Band gap and interlayer binding energy of sheets that contain gallium

Each of the 14 sheets that contain gallium in this table has its band gap and interlayer binding energy given, calculated with PBE+D3(BJ) in VASP.

```
crystal                              form  band gap (eV)  binding energy of the two layers (J/m²)
GaInTeSe             parallel, Te over In          1.008                                     0.30
GaInS2        parallel, S over a deeper S          1.345                                     0.28
GaInTe2              parallel, Te over Te          1.068                                     0.18
ScGaS3     turned 180°, S over a deeper S          0.000                                     0.35
Ga2TeSe           turned 180°, Se over Ga          0.920                                     0.30
GaIn2Se4             parallel, Se over In          0.000                                     0.31
GaSbTeSe2            parallel, Se over Te          0.000                                     0.30
GaS                 turned 180°, S over S          2.251                                     0.19
Ga2SeS          parallel, S over a hollow          1.716                                     0.29
GaSe        turned 180°, Se over a hollow          1.454                                     0.30
GaInSeS         parallel, S over a hollow          1.223                                     0.29
GaInO2             turned 180°, O over In          0.000                                     0.57
GaTlTeSe          turned 180°, Te over Ga          0.000                                     0.32
GaInSe2           turned 180°, Se over Se          1.206                                     0.19
```

- Crystals with a higher interlayer binding energy mostly have a smaller band gap.
- Compare Ga2SeS and GaInTe2. The interlayer binding energy of Ga2SeS is higher, 0.29 J/m² against 0.18 J/m², but its band gap is larger: 1.716 eV against 1.068 eV.
- The interlayer binding energy ranges from 0.18 J/m² for GaInTe2 up to 0.57 J/m² for GaInO2.